Computed band gaps of crystals of two elements

We run the unnamed code with r2SCANh on 11 crystals of two elements and report their calculated band gaps in the table. The structures come from a prior relaxation with PBE. The formula alone fixes the mean atomic mass, so the calculations do not affect it.

| crystal | mean atomic mass (u) | band gap (eV) |
|---|---|---|
| SiC (wurtzite) | 20.0 | 3.3 |
| TiO2 (P4_2/mnm) | 26.6 | 3.0 |
| Si5Ge (C2/m) | 35.5 | 1.1 |
| SiGe (zinc blende) | 50.4 | 1.2 |
| HfO2 (fluorite) | 70.2 | 5.2 |
| HfO2 (P2_1/c) | 70.2 | 5.5 |
| HfO2 (Pca2_1) | 70.2 | 5.8 |
| HfO2 (rutile) | 70.2 | 5.4 |
| CdS (wurtzite) | 72.2 | 2.2 |
| CdSe (wurtzite) | 95.7 | 1.6 |
| CdTe (wurtzite) | 120.0 | 1.6 |

Across the table, the mean atomic mass gives no clear guide to the band gap. Splitting the table, we find a mean band gap of 5.5 eV for the 4 crystals that contain hafnium and of 2.0 eV for all others.